## Calculated elastic constant C11, mean nearest-neighbour distance and transverse speed of sound of crystals that contain oxygen

Listed: 12 crystals that contain oxygen, with their elastic constant C11, mean nearest-neighbour distance and transverse speed of sound from PET-OMat-S calculations in UPET.

\begin{tabular}{lrrrr}
\hline
crystal & structure & C11 (GPa) & mean nearest-neighbour distance (Å) & transverse speed of sound (km/s) \\
\hline
MoSeO2 & P4/mmm & 397 & 2.0580 & 3.913 \\
ScAlO3 & cubic perovskite & 385 & 1.9737 & 5.549 \\
InCo3O6 & R3 & 328 & 1.9275 & 3.842 \\
BaHfAl2O6 & P4/mmm & 302 & 2.0104 & 3.982 \\
Mg3Zn2O5 & R-3m & 289 & 2.1343 & 4.127 \\
LaHfTaO6 & P312 & 265 & 2.0687 & 2.715 \\
Ta2ZnO6 & P4\_2/mnm & 240 & 2.0088 & 3.141 \\
SrFeRu2O6 & Fm-3m & 234 & 2.1245 & 2.743 \\
BaSrMgReO6 & F-43m & 203 & 2.1423 & 3.200 \\
CaFe4HgO8 & R3m & 199 & 2.0192 & 2.996 \\
CuO & rock salt & 174 & 2.1222 & 1.208 \\
MgCd3Cu2O6 & P31m & 120 & 2.0358 & 1.813 \\
\hline
\end{tabular}

Crystals with a higher transverse speed of sound mostly have a higher elastic constant C11 as well. BaSrMgReO6 and LaHfTaO6 go against this. BaSrMgReO6 has the higher transverse speed of sound (3.200 km/s against 2.715 km/s), yet its elastic constant C11 is lower: 203 GPa against 265 GPa. Elastic constant C11: maximum 397 GPa (MoSeO2), minimum 120 GPa (MgCd3Cu2O6). Of the crystals, 3 contain magnesium. Their mean elastic constant C11 is 204 GPa, against 280 GPa for the others.